# Density, formation energy and mean nearest-neighbour distance of crystals that contain tantalum

Here are calculated density, formation energy and mean nearest-neighbour distance for 7 crystals that contain tantalum. The calculations were done with PBE in VASP 6.6.1.

| crystal | structure | density (g/cm³) | formation energy (eV/atom) | mean nearest-neighbour distance (Å) |
|---|---|---|---|---|
| Ta4AgBiO12 | P-1 | 6.60 | -2.3232 | 1.91 |
| ZrTi2Ta2N5 | Immm | 9.68 | -1.3938 | 2.17 |
| TaW5N6 | P-6m2 | 15.65 | -0.2512 | 2.20 |
| TaNbSi2 | R-3m | 8.01 | -0.1315 | 2.57 |
| Ta3Co5Rh2Ru2 | Pmm2 | 12.95 | -0.2860 | 2.64 |
| TaPbSe2 | P-6m2 | 9.08 | -0.6560 | 2.73 |
| ScTaGe3Pb | C2 | 9.37 | -0.1009 | 2.78 |

- As a rule, the larger the mean nearest-neighbour distance, the higher the formation energy, although the trend is not strict.
- TaPbSe2 does not fit the trend. Compared with TaW5N6, its mean nearest-neighbour distance is larger (2.73 Å against 2.20 Å), while its formation energy is lower (-0.6560 eV/atom against -0.2512 eV/atom).
- For ZrTi2Ta2N5 the mean nearest-neighbour distance is 2.17 Å and for TaW5N6 it is 2.20 Å, nearly the same, while the formation energy is -1.3938 eV/atom for ZrTi2Ta2N5 and -0.2512 eV/atom for TaW5N6.
- Formation energy ranges from -2.3232 eV/atom for Ta4AgBiO12 up to -0.1009 eV/atom for ScTaGe3Pb.